Below are the density and band gap of 11 crystals that contain oxygen, all calculated in VASP 6.6.1 at the PBEsol level.

```json
[
  {"crystal": "Si3CO8 (P3m1)", "density (g/cm³)": 2.04, "band gap (eV)": 5.1},
  {"crystal": "LiScNbAlO6 (Pm)", "density (g/cm³)": 3.65, "band gap (eV)": 3.8},
  {"crystal": "ZrSnPb2O6 (Cm)", "density (g/cm³)": 8.47, "band gap (eV)": 2.5},
  {"crystal": "LaGaAu2O4 (C2/m)", "density (g/cm³)": 8.98, "band gap (eV)": 0.9},
  {"crystal": "LiCu7O4 (P2/m)", "density (g/cm³)": 5.70, "band gap (eV)": 0.8},
  {"crystal": "TiCoCuO4 (Imma)", "density (g/cm³)": 5.64, "band gap (eV)": 0.4},
  {"crystal": "Zn4CdO5 (Imm2)", "density (g/cm³)": 5.98, "band gap (eV)": 0.3},
  {"crystal": "AgWO3 (cubic perovskite)", "density (g/cm³)": 9.54, "band gap (eV)": 0.0},
  {"crystal": "ZrHf2NbO8 (P-4m2)", "density (g/cm³)": 8.62, "band gap (eV)": 0.0},
  {"crystal": "VPb2BiO6 (P4/mmm)", "density (g/cm³)": 9.11, "band gap (eV)": 0.0},
  {"crystal": "CrSbO3 (P4mm)", "density (g/cm³)": 6.37, "band gap (eV)": 0.0}
]
```

Broadly, density and band gap run opposite, so a higher density usually means a smaller band gap. ZrSnPb2O6 goes against this: its density is higher than that of TiCoCuO4 (8.47 g/cm³ against 5.64 g/cm³), yet its band gap is larger (2.5 eV against 0.4 eV).